# Band gaps for crystals that contain aluminium

This page gathers band gaps for 19 crystals that contain aluminium. None of these numbers are measured. They come from HSE06 calculations run in VASP 6.6.1. Structure relaxation was done beforehand, using PBEsol. The mean atomic mass column is not computed by the method. It is fixed by the formula of each crystal. These results say nothing about whether each crystal can be made. A few of them exist only on paper.

<table>
<tr><th>crystal</th><th>structure</th><th>mean atomic mass (u)</th><th>band gap (eV)</th></tr>
<tr><td>AlB2Sb2As</td><td>P3m1</td><td>61.17</td><td>1.2</td></tr>
<tr><td>AlP</td><td>rock salt</td><td>28.98</td><td>0.0</td></tr>
<tr><td>AlInAs2</td><td>Pmc2_1</td><td>72.91</td><td>1.6</td></tr>
<tr><td>AlCuTe2</td><td>I-42d</td><td>86.43</td><td>2.1</td></tr>
<tr><td>VAlO4</td><td>I4_1/a</td><td>23.65</td><td>3.4</td></tr>
<tr><td>AlGa2P3</td><td>I-4m2</td><td>43.23</td><td>2.3</td></tr>
<tr><td>Sc3AlN4</td><td>P-6m2</td><td>27.23</td><td>2.2</td></tr>
<tr><td>Al7GaN8</td><td>Pmm2</td><td>23.17</td><td>4.5</td></tr>
<tr><td>TiAlFeCo</td><td>F-43m</td><td>47.41</td><td>1.4</td></tr>
<tr><td>AlB3N4</td><td>P-43m</td><td>14.43</td><td>4.9</td></tr>
<tr><td>ScAl2InO6</td><td>P-3m1</td><td>30.97</td><td>4.6</td></tr>
<tr><td>AlGaIn4Sb2As4</td><td>P3m1</td><td>91.60</td><td>0.6</td></tr>
<tr><td>AlGaAg2O4</td><td>P-3m1</td><td>47.06</td><td>2.5</td></tr>
<tr><td>Al2GaInO6</td><td>P-3m1</td><td>33.45</td><td>4.4</td></tr>
<tr><td>AlSbAsP</td><td>P3m1</td><td>63.66</td><td>0.0</td></tr>
<tr><td>Al2Ga2SbAs3</td><td>Amm2</td><td>67.49</td><td>1.2</td></tr>
<tr><td>ZrAl2PbO6</td><td>P4/mmm</td><td>44.84</td><td>3.0</td></tr>
<tr><td>ScAlO3</td><td>P6_3/mmc</td><td>23.99</td><td>4.5</td></tr>
<tr><td>YSc2Al3N6</td><td>P2/m</td><td>28.65</td><td>1.9</td></tr>
</table>

Taking only the 4 crystals that contain antimony, the mean band gap comes to 0.8 eV. The rest of the table gives 2.9 eV. If you compare pairs of crystals, the one with the higher mean atomic mass mostly has the smaller band gap. Compare AlCuTe2 with AlP: AlCuTe2 has a higher mean atomic mass (86.43 u versus 28.98 u), and still its band gap of 2.1 eV is larger than the 0.0 eV of AlP.